## Crystals of space group I4/mmm that contain aluminium compared by shear modulus, bulk modulus and basal-plane Drude plasma energy

The following table gives shear modulus, bulk modulus and basal-plane Drude plasma energy for each of 8 crystals of space group I4/mmm that contain aluminium, as calculated at the PBEsol level in VASP.

```
crystal  shear modulus (GPa)  bulk modulus (GPa)  basal-plane Drude plasma energy (eV)
NbAl3                 110.76              133.87                                   1.6
Al4CuMo                71.45              111.04                                   4.1
TiAl3                  92.12              111.57                                   4.3
Al3Ru2                113.75              191.43                                   4.8
HfAl3                  89.56              112.79                                   4.9
Al4Pt                  49.44              109.93                                   8.1
Al3Ag                  25.79               91.55                                  10.3
Al                     31.96               82.16                                  12.3
```

The basal-plane Drude plasma energy ranges from 1.6 eV for NbAl3 to 12.3 eV for Al. The shear modulus and the basal-plane Drude plasma energy tend to move in opposite directions: a higher shear modulus usually comes with a lower basal-plane Drude plasma energy. An exception is found in Al3Ru2 and Al4CuMo. The shear modulus is 113.75 GPa for Al3Ru2 and 71.45 GPa for Al4CuMo, so Al3Ru2 has the higher shear modulus, while its basal-plane Drude plasma energy, 4.8 eV, is higher than that of Al4CuMo, 4.1 eV.